# Table of density, minimum optical phonon frequency, c-axis thermal expansion coefficient at 300 K and Grüneisen parameter for crystals that contain calcium

Below, the density, minimum optical phonon frequency, c-axis thermal expansion coefficient at 300 K and Grüneisen parameter are listed for 6 crystals that contain calcium. These values were obtained from calculations with PET-OMAD-S in UPET 0.3.1.

```
crystal  structure  density (g/cm³)  min. optical phonon at Γ (cm⁻¹)  c-axis thermal expansion coefficient at 300 K (×10⁻⁶/K)  Grüneisen parameter at 300 K
NaCaP        P-62m              2.3                           129.39                                                    15.53                           1.6
Ca2AsI        R-3m              3.9                            58.92                                                    39.84                           1.6
Ca2Bi       I4/mmm              5.0                            52.46                                                    11.05                           1.4
CaAlSiH       P3m1              2.4                           183.35                                                    40.34                           1.4
Ca2Sb       I4/mmm              3.7                            71.30                                                     6.08                           1.3
CaSe      P6_3/mmc              3.2                            82.83                                                    13.80                           1.2
```

The minimum optical phonon frequency and the density broadly run in opposite directions: the crystals with a higher minimum optical phonon frequency mostly have a lower density. An exception is seen with CaAlSiH and NaCaP: CaAlSiH has the higher minimum optical phonon frequency (183.35 cm⁻¹ against 129.39 cm⁻¹), yet its density (2.4 g/cm³) is higher than that of NaCaP (2.3 g/cm³). The density ranges from 2.3 g/cm³ for NaCaP to 5.0 g/cm³ for Ca2Bi.